Listed below are 14 crystals that contain lithium together with their mean nearest-neighbour distance and formation energy. These quantities were computed at the PBEsol level, and VASP was used for all calculations.

```
crystal              mean nearest-neighbour distance (Å)  formation energy (eV/atom)
Li4SiGeO6 (Cm)                                     1.757                     −2.3318
LiAlO2 (P3m1)                                      1.773                     −2.5439
Li4CrMoO8 (Amm2)                                   1.782                     −2.1142
Li2Nb2N3F3 (C2)                                    1.896                     −1.8851
LiNi3AgSbO8 (R3m)                                  1.954                     −1.0562
Na2Li2TaNb3O12 (R3)                                1.967                     −2.6543
LiAg2F6 (P321)                                     1.975                     −1.4719
Li4TaNb2BiO12 (C2)                                 1.986                     −2.2861
LiHf2BiO6 (R3)                                     2.082                     −2.7872
Li2CuP (Cmcm)                                      2.393                     −0.5316
Li2CuP (P6_3/mmc)                                  2.424                     −0.5802
LiMg2Pt (P6_3/mmc)                                 2.637                     −0.4811
Li2InPt (F-43m)                                    2.724                     −0.5645
Li2LaIn (Heusler)                                  3.044                     −0.3309
```

A higher formation energy is generally accompanied by a larger mean nearest-neighbour distance, although the trend is not strict. Contrary to this tendency, Li4CrMoO8 has a higher formation energy than LiHf2BiO6 (−2.1142 eV/atom against −2.7872 eV/atom), while its mean nearest-neighbour distance is smaller (1.782 Å against 2.082 Å).